For 7 crystals of two elements, the density, minimum direct gap, volume per atom and formation energy were computed at the BLYP level with SIESTA. The values are given in the table.

```
crystal	density (g/cm³)	minimum direct gap (eV)	volume per atom (Å³)	formation energy (eV/atom)
Ta2O5 (C2/c)	8.3	3.08	12.7	-3.148
Ta2O5 (Cm)	7.7	2.95	13.6	-2.997
Ta2O5 (Cmmm)	7.3	2.70	14.4	-3.078
GaN (zinc blende)	5.7	1.35	12.3	-0.520
Ta2O5 (I4/mmm)	5.4	1.56	19.5	-2.986
Nb2O5 (C2/c)	4.9	2.47	12.9	-2.931
V2O5 (C2/c)	3.9	1.43	10.9	-2.536
```

The formation energy tended to fall as the minimum direct gap rose. One deviation concerned Ta2O5 (Cm) and Ta2O5 (Cmmm). Although Ta2O5 (Cm) had the larger minimum direct gap, with 2.95 eV against 2.70 eV, its formation energy (-2.997 eV/atom) was higher than that of Ta2O5 (Cmmm) (-3.078 eV/atom).

The calculations placed Ta2O5 (C2/c) at the top of the range in minimum direct gap, with 3.08 eV, and GaN at the bottom, with 1.35 eV. In the series V2O5 1.43 eV, Nb2O5 2.47 eV, Ta2O5 (C2/c) 3.08 eV, where only one element changed down its group, the minimum direct gap grew with each step. Grouping the crystals showed a mean minimum direct gap of 2.57 eV for the 4 that contain tantalum, against 1.75 eV for all others.